I ran 10 crystals that contain lanthanum through FLEUR at the PBEsol level. The table gives their densities of states near the Fermi level. The mean atomic mass only depends on the formula. It isn't one of the calculated values.

| crystal | mean atomic mass (u) | DOS within 0.2 eV of the Fermi level (states/eV per atom) |
|---|---|---|
| La2TiNiO6 (P4/mmm) | 48.04 | 0.18 |
| La2TiNiS6 (Fm-3m) | 57.67 | 0.31 |
| LaNi2P2 (I4/mmm) | 63.65 | 0.36 |
| LaCu2Ge2 (I4/mmm) | 82.25 | 0.28 |
| LaMnGa2 (P4/mmm) | 83.32 | 0.82 |
| La2MnGa6 (Fm-3m) | 83.46 | 0.34 |
| LiLaAg4Ge4 (P4mm) | 86.78 | 0.44 |
| SrLa (CsCl type) | 113.27 | 1.74 |
| Ba3LaBi2 (Immm) | 161.48 | 1.04 |
| LaPt2 (cubic Laves) | 176.36 | 0.41 |

- The highest density of states near the Fermi level in the table belongs to SrLa (1.74 states/eV per atom). The lowest belongs to La2TiNiO6 (0.18 states/eV per atom).
- If you sort by mean atomic mass, the density of states near the Fermi level mostly rises along with it. A higher mean atomic mass tends to mean a higher density of states near the Fermi level.
- The trend breaks for LaPt2 and LaMnGa2. Their mean atomic masses are 176.36 u and 83.32 u, their densities of states near the Fermi level 0.41 states/eV per atom and 0.82 states/eV per atom. So LaPt2 has the higher mean atomic mass but a lower density of states near the Fermi level.